This table holds calculated values of the minimum direct gap and electron affinity for 10 films with (110) faces. All calculations used HSE06@PBE and were run in GPAW. Before these calculations, the structures had been relaxed with PBEsol.

| crystal | crystal structure | film | minimum direct gap (eV) | electron affinity (eV) |
|---|---|---|---|---|
| RbH(110) | rock salt | 6.3 Å | 3.115 | 0.89 |
| MgTe(110) | – | 12 Å, Te at the surface | 1.241 | 3.92 |
| ZrGeTe4(110) | Cmc2_1 | 11.5 Å | 1.116 | 3.86 |
| InP(110) | zinc blende | 8.4 Å | 1.935 | 3.68 |
| Cs2InAgF6(110) | Fm-3m | 12.7 Å | 4.166 | 3.42 |
| ZrO2(110) | I4_1/amd | 7.1 Å | 5.223 | 1.90 |
| Be3Te2S(110) | – | 12 Å, S at the surface | 2.566 | 3.17 |
| SnO2(110) | rutile | 16.8 Å | 2.299 | 6.50 |
| CsTlICl(110) | P4mm | 17.1 Å | 3.326 | 1.94 |
| BaSrF4(110) | – | 8 Å, Ba at the surface | 7.296 | 0.66 |

As a rule, the minimum direct gap tends to be smaller where the electron affinity is larger. Against the tendency, the minimum direct gap of Cs2InAgF6(110) is larger than that of RbH(110) (4.166 eV against 3.115 eV), even though Cs2InAgF6(110) has the larger electron affinity (3.42 eV against 0.89 eV). Averaged over the 3 crystals that contain tellurium, the minimum direct gap is 1.641 eV. For the rest it is 3.909 eV.